**A table of Young's modulus and volume per atom for crystals that contain thorium**

We begin with a table of 12 crystals that contain thorium. It shows the Young's modulus and volume per atom of each crystal, calculated in SevenNet with SevenNet-0.

| crystal | Young's modulus (GPa) | volume per atom (Å³) |
|---|---|---|
| ThNaCuS3 (Cmcm) | 36 | 22.9 |
| Th4Se3SO4 (I4mm) | 120 | 19.0 |
| ThNa2F6 (P-62m) | 54 | 13.6 |
| ThRh2 (cubic Laves) | 43 | 18.7 |
| ThCo2H2 (P6/mmm) | 65 | 11.7 |
| ThHf2O6 (P-31m) | 168 | 14.2 |
| ThWB4 (Cmmm) | 192 | 11.4 |
| ThYNi4B4C2 (Cmmm) | 153 | 11.3 |
| Th4SeS3O4 (I4mm) | 133 | 18.4 |
| ThRb2F6 (P-62m) | 45 | 18.1 |
| ThVB4 (Cmmm) | 218 | 10.9 |
| ThMoB4 (Cmmm) | 203 | 11.4 |

The table suggests an inverse connection between volume per atom and Young's modulus. Crystals with a larger volume per atom usually show a lower Young's modulus. The tendency does not hold for every pair. Compare Th4Se3SO4 and ThRb2F6: Th4Se3SO4 has the larger volume per atom (19.0 Å³ against 18.1 Å³), while its Young's modulus is higher (120 GPa against 45 GPa).